Calculated mean nearest-neighbour distance and formation energy of 17 crystals that contain gallium are given below. Method: PBE. Program: VASP. Mean atomic mass: from the formula, not from the calculations.

```
crystal              mean nearest-neighbour distance (Å)  mean atomic mass (u)  formation energy (eV/atom)
GaBSbN3 (P3m1)                                     1.809                    41                      0.2216
Ga3InN4 (Pm-3m)                                    2.207                    48                      0.1804
AlGa2Bi3 (P6_3mc)                                  2.787                   132                      0.0470
Ga2In2AsN3 (Cm)                                    2.110                    61                      0.0309
GaAg6Sb (P-6m2)                                    2.947                   105                      0.0148
Al2GaIn4Sb7 (R3m)                                  2.765                   103                     −0.1191
GaIn4Sb5 (R3m)                                     2.817                   114                     −0.1194
AlGaIn2Sb3As (Pmm2)                                2.663                    96                     −0.1659
Ga4As2PN (Pm)                                      2.215                    59                     −0.1833
AlGaIn6Sb4As4 (Pm)                                 2.669                    98                     −0.1840
AlGa6Sb4As3 (R3m)                                  2.563                    83                     −0.2137
Ga4Te3S (Cmmm)                                     2.746                    87                     −0.2748
Ga4SbAs2P (P-42m)                                  2.478                    73                     −0.2808
Al2Ga3InAs6 (P3m1)                                 2.495                    69                     −0.3580
YGa2Pt2 (I4/mmm)                                   2.634                   124                     −0.8698
Sc10GaInN12 (C2/m)                                 2.232                    33                     −1.5404
YSc6GaN8 (Pmm2)                                    2.240                    34                     −1.5995
```

In this table, mean atomic mass does not follow formation energy in any clear way.